Calculations with PBEsol in VASP were carried out for 15 point defects in crystals that contain copper, and the resulting defect formation energy and maximum gap near the Fermi level are collected below.

| crystal | crystal structure | defect | defect formation energy (eV) | max. gap near the Fermi level (eV) |
|---|---|---|---|---|
| AlCuCl4 | P-42c | Cu vacancy, cell of 23 atoms | 0.536 | 3.58 |
| Ba2ScCuO4 | P4/mmm | Cu vacancy, cell of 31 atoms | 2.049 | 2.25 |
| ScAlCu2O4 | C2/m | Al-on-Sc antisite, cell of 32 atoms | 1.141 | 1.97 |
| Cu4IBr3 | P-43m | Cu vacancy, cell of 31 atoms | -0.679 | 0.83 |
| Na3Cu5O4 | Cm | O vacancy (next to 2 Cu), cell of 23 atoms | 3.848 | 0.78 |
| LiIn2CuTe4 | I-4 | Li-on-Cu antisite, +2% biaxial strain in the (001) plane, cell of 32 atoms | -1.456 | 0.73 |
| Na2Cu2TeO6 | C2/m | Na-on-Cu antisite, cell of 33 atoms | -1.507 | 0.69 |
| GaCuO2 | P6_3/mmc | Ga-on-Cu antisite, cell of 32 atoms | 0.179 | 0.65 |
| Cu2O | P4_2/nnm | Cu vacancy, +0.8% biaxial strain in the (001) plane, cell of 23 atoms | 0.528 | 0.57 |
| AlGaCu2O4 | P-3m1 | O interstitial, cell of 33 atoms | 0.272 | 0.57 |
| AlCuO2 | R-3m | Al-on-Cu antisite, +0.8% biaxial strain in the (0001) plane, cell of 28 atoms | -0.381 | 0.55 |
| LiCu3O2 | R-3m | O interstitial, cell of 25 atoms | -0.222 | 0.51 |
| CuP2 | P2_1/c | H interstitial, cell of 25 atoms | 1.228 | 0.25 |
| NbCu3S4 | P-43m | Nb-on-Cu antisite, cell of 32 atoms | 1.274 | 0.24 |
| InCuO2 | R-3m | O interstitial, cell of 29 atoms | -0.411 | 0.21 |

No clear relation between the defect formation energy and the maximum gap near the Fermi level is found in this table. At the ends of the range of the maximum gap near the Fermi level stand the Cu vacancy in AlCuCl4 (3.58 eV) and the O interstitial in InCuO2 (0.21 eV).